Logged here are 11 crystals that contain aluminium with their mean nearest-neighbour distance and transverse speed of sound, computed at the PBE level using VASP 6.6.1.

| crystal | mean nearest-neighbour distance (Å) | transverse speed of sound (km/s) |
|---|---|---|
| YSc2AlN4 (P4/mmm) | 2.10 | 5.408 |
| SrTiAl2O6 (P4/mmm) | 1.98 | 5.011 |
| GaAlN2 (R3m) | 1.92 | 4.895 |
| ScAlInN3 (P3m1) | 2.19 | 4.475 |
| Al3P2N (P3m1) | 2.14 | 4.373 |
| ScAl2BiO6 (R3) | 1.97 | 3.772 |
| Al3Ni (Cu3Au type) | 2.72 | 2.961 |
| AlGa3SbAs2P (Cm) | 2.47 | 2.899 |
| AlIn2As2P (I-4m2) | 2.54 | 2.629 |
| Al2GaInSb2As2 (Pm) | 2.57 | 2.443 |
| AlAgSeS (Cc) | 2.38 | 2.121 |

The largest mean nearest-neighbour distance in the table belongs to Al3Ni (2.72 Å), and the smallest to GaAlN2 (1.92 Å). Taken across the table, the crystals with the larger mean nearest-neighbour distance mostly show the lower transverse speed of sound. Al3Ni goes against this: its mean nearest-neighbour distance is larger than that of AlAgSeS (2.72 Å against 2.38 Å), yet its transverse speed of sound is higher (2.961 km/s against 2.121 km/s).